# Crystals of space group Pmm2 and their minimum optical phonon frequency, volume per atom and density

For 11 crystals of space group Pmm2, we calculated the minimum optical phonon frequency, volume per atom and density with PBE as implemented in CP2K.

```
crystal    min. optical phonon at Γ (cm⁻¹)  volume per atom (Å³)  density (g/cm³)
TiAgIrMo                             77.54                  15.7            11.72
NbAgIrMo                             90.35                  16.1            12.59
TiGeSnC                             −27.01                  20.0             5.21
BaTiTe2H2                          −230.63                  20.5             5.96
YCuTeO                              −67.70                  21.4             5.73
ScAlAsP                              87.92                  24.8             2.97
SiSn                                 39.59                  28.1             4.34
Sn4Te2SeS                           −96.05                  30.5             5.73
Ca3SbP                               62.44                  35.4             2.56
GeSn2Pb5                             12.40                  38.8             7.20
BaPbAsI                             −25.12                  51.6             4.39
```

The highest minimum optical phonon frequency in the table belongs to NbAgIrMo, at 90.35 cm⁻¹, and the lowest minimum optical phonon frequency to BaTiTe2H2, at −230.63 cm⁻¹. No consistent trend connects the volume per atom with the minimum optical phonon frequency in this table. Averaged over the 3 crystals that contain tellurium, the minimum optical phonon frequency is −131.46 cm⁻¹, against 39.76 cm⁻¹ for the rest. A negative value in the phonon table stands for an imaginary frequency. Such a mode signals that this form of the structure is not stable.